Calculated change in volume per atom and substitution energy of zinc-doped crystals

With PET-OMat-S in UPET 0.3.1, the change in volume per atom and substitution energy were calculated for 14 zinc-doped crystals. The table collects the results.

\begin{tabular}{lrrrr}
\hline
crystal & crystal structure & defect & change in volume (\%) & substitution energy (eV) \\
\hline
Al2O3 & R-3 & Zn-doped, cell of 40 atoms & 2.50 & 5.6 \\
BaMgF4 & Cmc2\_1 & Zn-doped, cell of 24 atoms & 0.80 & 3.6 \\
CoNiSi4 & Pmmn & Zn-doped, cell of 24 atoms & 3.60 & 3.2 \\
CoNi2RuSi8 & P2/m & Zn-doped, cell of 24 atoms & 2.53 & 2.4 \\
AlNi7 & Fm-3m & Zn-doped, cell of 32 atoms & 0.11 & 1.1 \\
Al7As4P3 & C2 & Zn-doped, cell of 28 atoms & 0.17 & 1.1 \\
Mg2CuAgSb2 & R3m & Zn-doped, cell of 24 atoms & 1.80 & 0.6 \\
SnP & rock salt & Zn-doped, cell of 32 atoms & -1.71 & 0.3 \\
Al2In3AsP4 & Cm & Zn-doped, cell of 30 atoms & -1.51 & 0.2 \\
AlIn2Sb2As & P3m1 & Zn-doped, cell of 24 atoms & -2.22 & 0.2 \\
MnAl12 & Im-3 & Zn-doped, cell of 26 atoms & -0.33 & 0.2 \\
HfAl3 & I4/mmm & Zn-doped, cell of 32 atoms & -0.16 & 0.2 \\
Ag & fcc & Zn-doped, cell of 27 atoms & -0.61 & -0.2 \\
CdAl2O4 & spinel & Zn-doped, cell of 56 atoms & -1.24 & -1.2 \\
\hline
\end{tabular}

Of all entries, Zn-doped Al2O3 has the highest substitution energy (5.6 eV) and Zn-doped CdAl2O4 the lowest (−1.2 eV). Crystals with a larger change in volume per atom mostly have a higher substitution energy as well, though the rule does not hold for every pair.

Not every pair follows this. Zn-doped Ag has a larger change in volume per atom than Zn-doped SnP, −0.61 % against −1.71 %, yet its substitution energy is lower: −0.2 eV against 0.3 eV. With change in volume per atom values of 2.50 % and 2.53 %, Zn-doped Al2O3 and Zn-doped CoNi2RuSi8 are almost alike in this respect. Their substitution energy, however, differs clearly, at 5.6 eV and 2.4 eV.